Computed shear modulus, elastic constant C44 and elastic constant C12 for crystals that contain oxygen

Each of the 10 crystals that contain oxygen below is given with its shear modulus, elastic constant C44 and elastic constant C12. These were calculated with r2SCAN in VASP.

| crystal | shear modulus (GPa) | C44 (GPa) | C12 (GPa) |
|---|---|---|---|
| SiO2 (Pa-3) | 244.61 | 234.3 | 177 |
| Al2O3 (R-3c) | 168.37 | 154.1 | 163 |
| Mg4HfSiO8 (F-43m) | 77.74 | 88.7 | 125 |
| SnO2 (Fd-3m) | 59.24 | 77.2 | 70 |
| MgO (wurtzite) | 47.41 | 65.9 | 110 |
| YO (rock salt) | 88.94 | 65.7 | 63 |
| SrWO3 (cubic perovskite) | 83.62 | 55.4 | 112 |
| BaSnO3 (R-3) | 39.99 | 37.2 | 107 |
| PdO (P4_2/mmc) | 36.63 | 26.5 | 99 |
| KClO3 (R3m) | 12.60 | 16.3 | 15 |

In general, the higher the elastic constant C12, the higher the elastic constant C44. Not every pair fits. For SrWO3 the elastic constant C12 is 112 GPa, for SnO2 it is 70 GPa, so SrWO3 has the higher elastic constant C12. Its elastic constant C44, 55.4 GPa, is still lower than that of SnO2, 77.2 GPa. SiO2 has the highest elastic constant C12 in the table, 177 GPa. KClO3 has the lowest elastic constant C12, 15 GPa.